Listed below are 13 crystals that contain oxygen together with their band gaps, as calculated with WC in FLEUR MaX-R8.1. The geometries used here come from an earlier relaxation with PBEsol. The mean atomic mass column needs no calculation, since it is fixed by the formula of each crystal.

| crystal | structure | band gap (eV) | mean atomic mass (u) |
|---|---|---|---|
| CsRu2O6 | Fd-3m | 0.00 | 47.9 |
| TiTaO4 | Cmmm | 0.00 | 48.8 |
| MgHgO2 | R-3m | 1.91 | 64.2 |
| LiO | P6_3/mmc | 2.15 | 11.5 |
| ZrO2 | P4_2/nmc | 4.03 | 41.1 |
| NaTaO3 | P4/mbm | 2.32 | 50.4 |
| ZrHfNb2O8 | I-42m | 0.00 | 48.6 |
| Sr2SO | P4/mmm | 2.11 | 55.8 |
| Ba2YBiO6 | Fm-3m | 2.27 | 66.9 |
| NaLaPb2O6 | P4/mmm | 0.00 | 67.2 |
| TiSnPb2O6 | I4/m | 2.28 | 67.7 |
| Ba2SnPbO6 | Fm-3m | 0.00 | 69.7 |
| Ga2InCuO4 | P-6m2 | 0.00 | 47.7 |

With a mean atomic mass of 66.9 u for Ba2YBiO6 and 67.2 u for NaLaPb2O6, the two crystals are close in this respect, but their band gap values of 2.27 eV and 0.00 eV are clearly apart. In this table, the mean atomic mass and the band gap show no clear relation to each other.

Newcomers should be aware that WC usually gives band gaps that are smaller than measured values.